Here we collect 9 crystals of three elements and list their maximum zone-centre phonon frequency without LO shift, minimum optical phonon frequency and Debye temperature. All values were calculated with SevenNet-l3i5, using SevenNet.

```
crystal,"max. phonon at Γ, no LO shift (cm⁻¹)",min. optical phonon at Γ (cm⁻¹),elastic Debye temperature (K)
ZrNb3O8 (Cmmm),558,-241,439
MgGeO3 (Pnma),709,-61,715
FeCo2Pt (P2/m),254,-31,363
In6As5P (P3m1),311,28,227
Si2Ge3Sn (P3m1),332,53,290
Ca3HgO4 (P4/mmm),488,77,429
Ta3VC4 (Cmmm),674,81,538
BaZrO3 (cubic perovskite),472,82,512
ZrWO4 (Pc),713,88,428
```

You will see that maximum zone-centre phonon frequency without LO shift and Debye temperature tend to rise together: where the maximum zone-centre phonon frequency without LO shift is higher, the Debye temperature is mostly higher as well. ZrWO4 and BaZrO3 run against this: ZrWO4 has the higher maximum zone-centre phonon frequency without LO shift (713 cm⁻¹ against 472 cm⁻¹), yet its Debye temperature is lower (428 K against 512 K). The highest Debye temperature in the table belongs to MgGeO3, at 715 K, and the lowest to In6As5P, at 227 K. Among the crystals that contain oxygen, of which there are 5, the Debye temperature averages 505 K. The rest of the table averages 354 K.

Whenever the phonon table shows a negative frequency, keep in mind that it is really an imaginary one. Its presence means that this form of the structure is not stable.